Elastic constant C12, lattice parameter a, maximum zone-centre phonon frequency without LO shift and elastic constant C44 of crystals of space group Pm-3

Each row of the table is one of 15 crystals of space group Pm-3, and the columns give the elastic constant C12, lattice parameter a, maximum zone-centre phonon frequency without LO shift and elastic constant C44. All values come from calculations with MACE-MPA-0, run in MACE 0.3.16.

| crystal | C12 (GPa) | a (Å) | max. phonon at Γ, no LO shift (cm⁻¹) | C44 (GPa) |
|---|---|---|---|---|
| AlPtW6 | 213.3 | 5.005 | 320.07 | 97.83 |
| AlPtMo6 | 175.6 | 5.005 | 298.89 | 68.86 |
| MgZnPt6O8 | 159.6 | 5.789 | 550.99 | 37.67 |
| MgPt6PbO8 | 142.0 | 5.829 | 525.51 | 60.05 |
| CaMgPt6O8 | 139.0 | 5.811 | 524.59 | 24.66 |
| BaMgPt6O8 | 137.1 | 5.876 | 508.45 | 61.19 |
| SrMgPt6O8 | 137.1 | 5.841 | 509.78 | 54.08 |
| Ti6CuIr | 130.1 | 4.980 | 269.32 | 41.63 |
| V6PdPt | 122.3 | 4.803 | 202.92 | 69.11 |
| V6AuSi | 115.5 | 4.785 | 295.93 | 59.65 |
| Nb6SiAs | 109.5 | 5.143 | 264.08 | 75.77 |
| Nb6AlPt | 108.5 | 5.198 | 227.87 | 71.98 |
| V6NiCu | 88.9 | 4.677 | 178.08 | 49.68 |
| Nb6InPb | 85.0 | 5.358 | 118.75 | 57.01 |
| Nb6ZnSn | 73.0 | 5.261 | 119.24 | 52.24 |

MgZnPt6O8 has the highest maximum zone-centre phonon frequency without LO shift in this set, 550.99 cm⁻¹, while Nb6InPb has the lowest, 118.75 cm⁻¹. Looking at the elastic constant C12 and the maximum zone-centre phonon frequency without LO shift side by side, the two tend to rise together. AlPtW6 and MgPt6PbO8 go against this tendency. The elastic constant C12 of AlPtW6 (213.3 GPa) is higher than that of MgPt6PbO8 (142.0 GPa), yet its maximum zone-centre phonon frequency without LO shift (320.07 cm⁻¹) is lower than the maximum zone-centre phonon frequency without LO shift of MgPt6PbO8 (525.51 cm⁻¹). The maximum zone-centre phonon frequency without LO shift decreases step by step along CaMgPt6O8 524.59 cm⁻¹, SrMgPt6O8 509.78 cm⁻¹, BaMgPt6O8 508.45 cm⁻¹, where one element is exchanged for the one below it in the same group. The mean maximum zone-centre phonon frequency without LO shift is 523.86 cm⁻¹ for the 5 crystals that contain magnesium and 229.51 cm⁻¹ for all the others.